For 12 films that contain germanium we now have ionisation energy and minimum direct gap, calculated at the PBEsol level in GPAW 26.7.0. They are all in the table.

| crystal | crystal structure | film | ionisation energy (eV) | minimum direct gap (eV) |
|---|---|---|---|---|
| GeO2(001) | Pbcn | 4.8 Å | 8.301 | 3.5 |
| Mg3Ge2O5(001) | – | 10 Å, Ge at the surface | 5.069 | 2.5 |
| Si5Ge(11-20) | P3m1 | 3.9 Å, H-capped | 5.040 | 2.0 |
| GeS2(110) | I-42d | 9.8 Å | 6.625 | 2.0 |
| Si2Ge3Sn(010) | Cm | 4.0 Å, H-capped | 4.924 | 1.9 |
| SiGe2Sn(110) | I-42d | 6.2 Å, H-capped | 4.663 | 1.4 |
| ZnCd3Ge4N8(010) | – | 14 Å, Zn at the surface | 6.231 | 1.1 |
| SiGe4Sn(010) | Imm2 | 8.2 Å, H-capped | 4.346 | 0.8 |
| Ge5C3(010) | Cm | 5.0 Å | 4.778 | 0.7 |
| HfGeTe4(110) | Cmc2_1 | 11.5 Å | 4.786 | 0.6 |
| Ge3Sn3Te3SeS2(010) | Cm | 6.2 Å | 4.531 | 0.6 |
| GeTe(100) | – | 12 Å, Ge at the surface | 4.250 | 0.5 |

Of all crystals in the table, GeO2(001) has the largest minimum direct gap (3.5 eV) and GeTe(100) the smallest minimum direct gap (0.5 eV). In most cases the crystal with the higher ionisation energy also has the larger minimum direct gap. Compare HfGeTe4(110) with SiGe4Sn(010): ionisation energy is 4.786 eV and 4.346 eV, minimum direct gap is 0.6 eV and 0.8 eV. So HfGeTe4(110) has the higher ionisation energy but the smaller minimum direct gap.